# Table of volume per atom, density and formation energy for crystals of space group Pnnm

The volume per atom, density and formation energy of 13 crystals of space group Pnnm are given below. These values come from calculations with MACE-MPA-0 in MACE. The mean atomic mass is not a calculated result. It follows directly from the chemical formula.

```
crystal	volume per atom (Å³)	density (g/cm³)	mean atomic mass (u)	formation energy (eV/atom)
Mg3B2O6	9.6	3.0	17.3	-2.80
La4Se3N2	26.4	5.7	91.2	-1.89
GaHO2	8.0	5.3	25.7	-1.70
KNa2AuO2	18.9	4.6	52.3	-1.19
Mg3B2S6	18.4	2.4	26.1	-0.95
TaS2	20.0	6.8	81.7	-0.88
Mg3B2Se6	22.0	3.9	51.7	-0.70
RuSe2	18.9	7.6	86.3	-0.40
CrB4	7.5	4.2	19.0	-0.32
CoTe2	21.8	8.0	104.7	-0.22
CoSb2	20.7	8.1	100.8	-0.17
FeSb2	20.2	8.2	99.8	-0.04
MoSb2	23.7	7.9	113.2	0.16
```

The highest formation energy in the table belongs to MoSb2, at 0.16 eV/atom. The lowest belongs to Mg3B2O6, at −2.80 eV/atom. Next we compare the formation energy with the density. Crystals with a higher formation energy mostly have a higher density as well. Mg3B2Se6 and La4Se3N2 run against this tendency. Although Mg3B2Se6 has the higher formation energy (−0.70 eV/atom, compared with −1.89 eV/atom for La4Se3N2), its density of 3.9 g/cm³ is lower than the 5.7 g/cm³ of La4Se3N2. The mean formation energy depends on the group. It is −1.90 eV/atom for the 3 crystals that contain oxygen. It is −0.54 eV/atom for those that do not.